**Table of defect formation energy and outward shift of the neighbours for zinc vacancies**

This entry gives the calculated defect formation energy and outward shift of the neighbours for 13 zinc vacancies, obtained with r2SCAN in VASP.

| crystal | crystal structure | defect | defect formation energy (eV) | mean outward shift of neighbours (Å) |
|---|---|---|---|---|
| K4ZnP2 | R-3m | Zn vacancy, cell of 27 atoms | 2.1 | -1.01 |
| ZnSnAs2 | R3m | Zn vacancy, cell of 27 atoms | 2.5 | -0.18 |
| ZnCdTe2 | P3m1 | Zn vacancy, cell of 35 atoms | 2.6 | -0.08 |
| ScZn | CsCl type | Zn vacancy, cell of 31 atoms | 0.9 | -0.06 |
| ZnCr2Se4 | spinel | Zn vacancy, cell of 27 atoms | 2.3 | -0.04 |
| ZnS | wurtzite | Zn vacancy, cell of 35 atoms | 2.6 | -0.02 |
| Zn2TeS | R3m | Zn vacancy (next to 3 S and 1 Te), cell of 27 atoms | 2.4 | 0.05 |
| Zn2Ni3O8 | P6_3mc | Zn vacancy (6-fold site), cell of 25 atoms | 6.2 | 0.07 |
| Mg4ZnO5 | R-3m | Zn vacancy, cell of 39 atoms | 6.0 | 0.08 |
| ScZnGaO4 | R3m | Zn vacancy, cell of 27 atoms | 6.4 | 0.17 |
| ZnSnN2 | R3m | Zn vacancy, cell of 27 atoms | 4.6 | 0.18 |
| Mg2Zn2CdO5 | Cm | Zn vacancy (site 1 of 2), cell of 29 atoms | 6.4 | 0.26 |
| Na2Zn2O3 | P2_1/c | Zn vacancy, cell of 27 atoms | 5.2 | 0.28 |

In most pairs of crystals, the one with the larger outward shift of the neighbours also has the higher defect formation energy. One exception involves the Zn vacancy in ZnSnN2 and the Zn vacancy in Zn2Ni3O8. The outward shift of the neighbours of the Zn vacancy in ZnSnN2 (0.18 Å) exceeds that of the Zn vacancy in Zn2Ni3O8 (0.07 Å), while its defect formation energy (4.6 eV) is lower than that of the Zn vacancy in Zn2Ni3O8 (6.2 eV). A mean defect formation energy of 6.0 eV holds for the 5 crystals that contain oxygen, against 2.5 eV for the rest.

Each defect is neutral, and its energy counts atoms as exchanged with the pure elements.